Values of lattice parameter c, lattice parameter b and band gap obtained for crystals of space group Imm2 that contain bromine

The following table contains the lattice parameter c, lattice parameter b and band gap of 6 crystals of space group Imm2 that contain bromine. These values were obtained by calculation with r2SCAN, run in VASP.

```
crystal      c (Å)  b (Å)  band gap (eV)
CsRbPdBrCl5  10.05  7.317           1.22
CsRbPdIBr5   10.53  7.762           0.47
CsRbPdBr5F   10.56  7.461           0.82
CsRbPdBr5Cl  10.63  7.461           0.75
CsRbSiI5Br   11.28  8.119           0.57
CsRbSnI5Br   11.54  8.302           0.52
```

The lattice parameter c and the lattice parameter b generally rose together: a larger lattice parameter c mostly went with a larger lattice parameter b. One exception was CsRbPdBr5Cl, whose lattice parameter c of 10.63 Å was larger than the 10.53 Å of CsRbPdIBr5, while its lattice parameter b, 7.461 Å, was smaller than that of CsRbPdIBr5, 7.762 Å. No crystal in the table exceeded CsRbSnI5Br in lattice parameter c (11.54 Å), and none fell below CsRbPdBrCl5 (10.05 Å).